Here are 8 crystals of space group R-3 together with their band gaps. These values are calculated, not measured: the method is PBEsol, and the program is Quantum ESPRESSO 7.5. The atomic positions and cell shapes were taken from a relaxation with PBE. Note the difference in kind here: the mean atomic mass comes from the formula alone, not from the calculations.

```
crystal    band gap (eV)  mean atomic mass (u)
GaInS3             0.155                  56.1
HfSn3O8            1.647                  55.2
Li2IrOsO6          0.000                  49.2
GeSn3O8            0.505                  46.4
ZnGeO3             2.054                  37.2
Al6WO12            3.051                  28.3
AlGaF6             5.688                  26.3
MgSiO3             5.646                  20.1
```

In most rows, the mean atomic mass is lower when the band gap is larger. This is a tendency rather than a strict rule. Compare GaInS3 and Li2IrOsO6. GaInS3 has the larger band gap, 0.155 eV against 0.000 eV. But its mean atomic mass, 56.1 u, is higher than the 49.2 u of Li2IrOsO6. The band gap ranges from 0.000 eV for Li2IrOsO6 up to 5.688 eV for AlGaF6.

Band gaps calculated with PBEsol are usually smaller than measured ones.